Calculated quantities: maximum shift of a host atom and density of states near the Fermi level. Set: 14 point defects in crystals that contain barium. Method: r2SCAN. Program: unnamed code.

```
crystal         crystal structure                                                       defect  max. shift of a host atom (Å)  DOS within 0.4 eV of the Fermi level (states/eV per atom)
Ba2SrSi6                      P-1                            Sr interstitial, cell of 37 atoms                           0.96                                                       0.33
Ba2NaTa3O9                  P-3m1                            Ba interstitial, cell of 31 atoms                           0.75                                                       0.21
BaSi2                   CdI2 type                            Ni interstitial, cell of 55 atoms                           0.60                                                       0.28
Ba2CaNb4PbO12              I4/mmm                                 Nb vacancy, cell of 39 atoms                           0.54                                                       0.15
BaSrRh4Ge4                   C2/m                            Rh interstitial, cell of 31 atoms                           0.51                                                       0.32
BaPtSi3                      I4mm                   Si vacancy (5-fold site), cell of 24 atoms                           0.39                                                       0.31
Ba4Mg2In2Si3Ge               Fmm2  Ge-on-Mg antisite (next to 1 Ge and 2 Si), cell of 24 atoms                           0.33                                                       0.35
Ba2IrO4                    I4/mmm                             O interstitial, cell of 36 atoms                           0.30                                                       0.57
BaIr2O6                     P-31m                                  O vacancy, cell of 26 atoms                           0.23                                                       0.51
BaSr3                       Fm-3m                                 Ba vacancy, cell of 31 atoms                           0.20                                                       1.41
Ba2Hg3Pd7O14                 C2/m                            Hg interstitial, cell of 27 atoms                           0.17                                                       0.27
Ba2ScPbO6                   Fm-3m                                 Ba vacancy, cell of 29 atoms                           0.15                                                       0.90
Ba3TiTa2O9                  P-3m1                          Ti-on-Ta antisite, cell of 45 atoms                           0.05                                                       0.25
BaSrTa2O6                  P4/mmm                    O vacancy (site 3 of 3), cell of 29 atoms                           0.02                                                       0.24
```

Maximum shift of a host atom ranges from 0.02 Å for the O vacancy in BaSrTa2O6 to 0.96 Å for the Sr interstitial in Ba2SrSi6. Sorting the entries by density of states near the Fermi level does not produce any recognizable order in maximum shift of a host atom. The 4 crystals that contain silicon have a mean maximum shift of a host atom of 0.57 Å. The others have a mean of 0.29 Å.